For 10 crystals of space group F-43m, the band gaps were calculated with PBE using VASP. The results are collected in the following table. The mean atomic mass requires no calculation of the crystal, as it is fixed by the chemical formula.

```
crystal     band gap (eV)  mean atomic mass (u)
ZrHfAlCu            0.000                    90
NaLaHfPbO6          2.486                    64
TaPd5               0.000                   119
CaCu5               0.000                    60
HfTiO4              3.996                    48
CsKScAgCl6          3.270                    54
CaAu5               0.000                   171
CaMgRh4O8           1.056                    43
Al5AgSe8            0.353                    62
RbSrLaTeO6          3.077                    54
```

Crystals with a larger band gap tend to have a lower mean atomic mass, although the relation is not strict. The tendency does not hold for CsKScAgCl6 and CaMgRh4O8: with 3.270 eV the band gap of CsKScAgCl6 is larger than the 1.056 eV of CaMgRh4O8, while the mean atomic mass of CsKScAgCl6, 54 u, is higher than that of CaMgRh4O8, 43 u. Another exception is found for NaLaHfPbO6 and CaCu5. Although NaLaHfPbO6 has the larger band gap, at 2.486 eV against 0.000 eV, its mean atomic mass of 64 u is higher than the 60 u obtained for CaCu5. The 4 crystals that contain oxygen have a mean band gap of 2.654 eV, compared with 0.604 eV for the remaining ones. Calculations with PBE commonly underestimate band gaps relative to measurement.